# Films with (0001) faces, with calculated surface energy and mean nearest-neighbour distance

Calculated data: surface energy and mean nearest-neighbour distance of 6 films with (0001) faces. Method: SevenNet-0+D3(BJ). Program: SevenNet 0.13.0.

| crystal | crystal structure | film | surface energy (J/m²) | mean nearest-neighbour distance (Å) |
|---|---|---|---|---|
| Si3N4(0001) | P6_3/m | 5.9 Å | 3.020 | 1.66 |
| SiO2(0001) | P3_221 | 9.1 Å | 2.424 | 1.60 |
| Al2O3(0001) | R-3c | 10.8 Å | 2.028 | 1.81 |
| GaInO3(0001) | R-3 | 14.1 Å | 1.332 | 2.00 |
| In2O3(0001) | R-3c | 4.8 Å | 1.308 | 2.04 |
| SnO2(0001) | P3_221 | 10.4 Å | 0.880 | 1.96 |

The mean nearest-neighbour distance mostly runs against the surface energy. A higher surface energy tends to mean a smaller mean nearest-neighbour distance. An example that breaks the trend is Si3N4(0001), whose surface energy of 3.020 J/m² is higher than the 2.424 J/m² of SiO2(0001), but whose mean nearest-neighbour distance of 1.66 Å is larger than the 1.60 Å of SiO2(0001). In2O3(0001) has the largest mean nearest-neighbour distance in the table, 2.04 Å. SiO2(0001) has the smallest mean nearest-neighbour distance, 1.60 Å.